Below are 11 tantalum vacancies. For each one the table gives the outward shift of the neighbours and maximum shift of a host atom, as calculated with PBE in VASP.

| crystal | crystal structure | defect | mean outward shift of neighbours (Å) | max. shift of a host atom (Å) |
|---|---|---|---|---|
| TaN | NiAs type | Ta vacancy, cell of 35 atoms | 0.09 | 0.11 |
| TaNb2N3 | P-6m2 | Ta vacancy, cell of 23 atoms | 0.08 | 0.11 |
| Ta3Sb | Pm-3n | Ta vacancy, cell of 31 atoms | 0.00 | 0.08 |
| Ta2Nb2CN3 | P3m1 | Ta vacancy (next to 3 C and 3 N), cell of 31 atoms | 0.11 | 0.14 |
| YTaO4 | C2/c | Ta vacancy, cell of 23 atoms | 0.20 | 0.38 |
| TiTaC2 | Pmm2 | Ta vacancy, cell of 31 atoms | 0.15 | 0.29 |
| Ta8C5 | R-3m | Ta vacancy (4-fold site), cell of 25 atoms | −0.01 | 0.09 |
| ZrTaB2 | R-3m | Ta vacancy, cell of 27 atoms | −0.11 | 0.12 |
| MgTaNbO6 | P4_2nm | Ta vacancy, cell of 35 atoms | 0.26 | 0.66 |
| TaAl | R-3m | Ta vacancy, cell of 31 atoms | 0.00 | 0.06 |
| LaYTa2O8 | P2 | Ta vacancy (site 2 of 2), cell of 23 atoms | 0.41 | 0.85 |

The table spans outward shift of the neighbours values from −0.11 Å for the Ta vacancy in ZrTaB2 up to 0.41 Å for the Ta vacancy in LaYTa2O8. On the whole, maximum shift of a host atom and outward shift of the neighbours go together here: where the maximum shift of a host atom is larger, the outward shift of the neighbours is usually larger too. Exceptions exist. For the Ta vacancy in ZrTaB2, the maximum shift of a host atom is 0.12 Å and the outward shift of the neighbours −0.11 Å, for the Ta vacancy in Ta3Sb they are 0.08 Å and 0.00 Å, so the maximum shift of a host atom of the Ta vacancy in ZrTaB2 is larger while its outward shift of the neighbours is smaller. On average, the outward shift of the neighbours is 0.29 Å for the 3 crystals that contain oxygen, and 0.04 Å for the others.